## Results for crystals that contain zinc: density of states near the Fermi level, density and mean nearest-neighbour distance

We calculated density of states near the Fermi level, density and mean nearest-neighbour distance for 9 crystals that contain zinc. The runs used PBE in GPAW. Results are in the table.

```
crystal     structure  DOS within 0.2 eV of the Fermi level (states/eV per atom)  density (g/cm³)  mean nearest-neighbour distance (Å)
ZnWO3            R-3c                                                       0.45            9.050                               2.0211
ZnSnAs2           R3m                                                       0.08            5.291                               2.5392
ZnFeNiSn         P4mm                                                       0.77            8.560                               2.5951
Zn3Ga            Immm                                                       0.29            6.715                               2.6080
SrZn2Si2        P-3m1                                                       0.59            4.091                               2.6303
MgZn4GaOs2       R-3m                                                       0.40           10.449                               2.6468
ZnAl2Pd       Heusler                                                       0.50            6.231                               2.6934
Ti2ZnPt          P4mm                                                       0.62            9.384                               2.7068
ZrZn3        P6_3/mmc                                                       0.44            7.283                               2.7394
```

No clear link between the density of states near the Fermi level and the mean nearest-neighbour distance appears in these results. The density of states near the Fermi level of ZnFeNiSn is the highest in the set (0.77 states/eV per atom). The density of states near the Fermi level of ZnSnAs2 is the lowest (0.08 states/eV per atom).